Films that contain tungsten compared by surface energy and density of states near the Fermi level

The following values of the surface energy and density of states near the Fermi level refer to 7 films that contain tungsten and were obtained from r2SCAN+rVV10 calculations performed with the unnamed plane-wave code.

| crystal | crystal structure | film | surface energy (J/m²) | DOS within 0.2 eV of the Fermi level (states/eV per atom) |
|---|---|---|---|---|
| NbWMo2(010) | Cmm2 | 6.8 Å | 3.41 | 0.90 |
| TaWMo(100) | I4mm | 9.5 Å | 4.23 | 0.87 |
| Ta3WMo2(110) | P4/mmm | 9.0 Å | 3.27 | 0.79 |
| TaWC(11-20) | P3m1 | 4.6 Å | 3.89 | 0.73 |
| RuWN(100) | P4/nmm | 7.0 Å | 3.22 | 0.61 |
| WMoN2(11-20) | P3m1 | 7.3 Å | 1.69 | 0.42 |
| WSiC2(11-20) | P3m1 | 6.2 Å | 2.44 | 0.25 |

The density of states near the Fermi level ranges from 0.25 states/eV per atom for WSiC2(11-20) to 0.90 states/eV per atom for NbWMo2(010). The surface energy and the density of states near the Fermi level tend to increase together: where the surface energy is higher, the density of states near the Fermi level is mostly higher too.

An exception is TaWMo(100) compared with NbWMo2(010): its surface energy is higher, 4.23 J/m² against 3.41 J/m², yet its density of states near the Fermi level, 0.87 states/eV per atom, is lower than the 0.90 states/eV per atom of NbWMo2(010). Averaged over the 3 crystals that contain tantalum, the density of states near the Fermi level is 0.80 states/eV per atom. For the others it is 0.55 states/eV per atom.